### Density and lattice parameter a for a set of crystals of space group P3_121

For 19 crystals of space group P3_121 we tabulate the density and lattice parameter a. These are computed results, obtained with r2SCAN using VASP 6.6.1.

| crystal | density (g/cm³) | a (Å) |
|---|---|---|
| CO2 | 3.402 | 4.026 |
| BNO4 | 3.250 | 4.088 |
| B2O3 | 2.537 | 4.346 |
| InNO4 | 5.367 | 4.354 |
| AlNO4 | 2.953 | 4.421 |
| BPO4 | 3.057 | 4.475 |
| CdTe | 6.335 | 4.560 |
| BAsO4 | 3.984 | 4.563 |
| Te | 5.867 | 4.599 |
| HgTe | 8.323 | 4.673 |
| GaPO4 | 3.544 | 4.906 |
| InSbO4 | 5.019 | 5.236 |
| CdF2 | 6.432 | 5.298 |
| In2O3 | 7.508 | 5.365 |
| B2S3 | 2.147 | 5.467 |
| TiO2 | 2.235 | 5.720 |
| B2Se3 | 3.894 | 5.826 |
| GeSe2 | 4.666 | 6.184 |
| ZrO2 | 2.692 | 6.212 |

The highest density in the table belongs to HgTe, at 8.323 g/cm³, and the lowest to B2S3, at 2.147 g/cm³. The density and the lattice parameter a show no obvious connection across these crystals.